We consider 11 crystals that contain zinc. For each of them, formation energy and effective electron mass were calculated with r2SCAN, using the unnamed code.

\begin{tabular}{lrrr}
\hline
crystal & structure & formation energy (eV/atom) & electron mass (mₑ) \\
\hline
Zn2Cd3Te5 & R3m & -0.5460 & 0.098 \\
ZnCd4Se5 & Imm2 & -0.7722 & 0.099 \\
MgZn4Te5 & I-4m2 & -0.6540 & 0.130 \\
Mg2ZnHgTe4 & I-42m & -0.7080 & 0.139 \\
Zn2Cd3TeS4 & I-4m2 & -0.7843 & 0.145 \\
Zn4Te2SeS & P3m1 & -0.6849 & 0.153 \\
Zn3SeS2 & Imm2 & -0.9413 & 0.170 \\
MgZn4HgSe2S4 & Cm & -0.9131 & 0.173 \\
Mg4ZnHgSe2S4 & Cm & -1.2474 & 0.244 \\
MgZnSiS4 & Imma & -0.8784 & 0.467 \\
TiZnN2 & P3m1 & -1.0225 & 1.735 \\
\hline
\end{tabular}

A tendency appears when we sort by the formation energy. As the formation energy becomes higher, the effective electron mass mostly becomes smaller. An exception to the trend: Zn4Te2SeS has a higher formation energy than ZnCd4Se5 (−0.6849 eV/atom against −0.7722 eV/atom), but a larger effective electron mass (0.153 mₑ against 0.099 mₑ). Likewise, MgZnSiS4 does not follow the tendency when set beside Zn3SeS2. Its formation energy of −0.8784 eV/atom is higher than the −0.9413 eV/atom of Zn3SeS2. Its effective electron mass of 0.467 mₑ is nevertheless larger than the 0.170 mₑ of Zn3SeS2. The formation energy ranges from −1.2474 eV/atom for Mg4ZnHgSe2S4 to −0.5460 eV/atom for Zn2Cd3Te5. So Zn2Cd3Te5 has the highest value, and Mg4ZnHgSe2S4 has the lowest.